Calculated values, PET-OMat-S in UPET 0.3.1: mean nearest-neighbour distance and surface energy for 14 films that contain aluminium, one row per crystal.

```
crystal           crystal structure    film  mean nearest-neighbour distance (Å)  surface energy (J/m²)
AlCo2Cu2(110)                  Imm2   4.1 Å                                2.431                   1.53
Al3As2P(11-20)                 P3m1   4.0 Å                                2.367                   0.60
TiAlNiRu(110)                  P4mm   6.5 Å                                2.512                   1.92
Al5Ni2Cu3(010)                   Cm   8.0 Å                                2.436                   1.53
AlGaSbAs(11-20)                P3m1   8.4 Å                                2.511                   0.45
LaAlO3(100)                  I4/mcm  10.8 Å                                1.986                   1.15
Al2GaAs2P(11-20)               P3m1   4.0 Å                                2.371                   0.56
AlSb(10-10)                wurtzite   7.6 Å                                2.647                   0.48
Ga3AlN4(010)                     Cm   7.9 Å                                1.890                   1.82
Al2Fe(110)                   I4/mmm   8.4 Å                                2.485                   1.71
Al2Ga3P4N(11-20)                R3m   3.7 Å                                2.171                   0.46
HfAlNi(10-10)                 P-62m  11.8 Å                                2.531                   2.08
Al4CoPtRu2(110)              P4/mmm  10.5 Å                                2.531                   1.85
Al2Co(001)                   I4/mmm  16.6 Å                                2.506                   1.30
```

Of all rows, AlSb(10-10) shows the largest mean nearest-neighbour distance, at 2.647 Å. The smallest mean nearest-neighbour distance belongs to Ga3AlN4(010), at 1.890 Å. There is no clear trend linking the surface energy to the mean nearest-neighbour distance across these rows.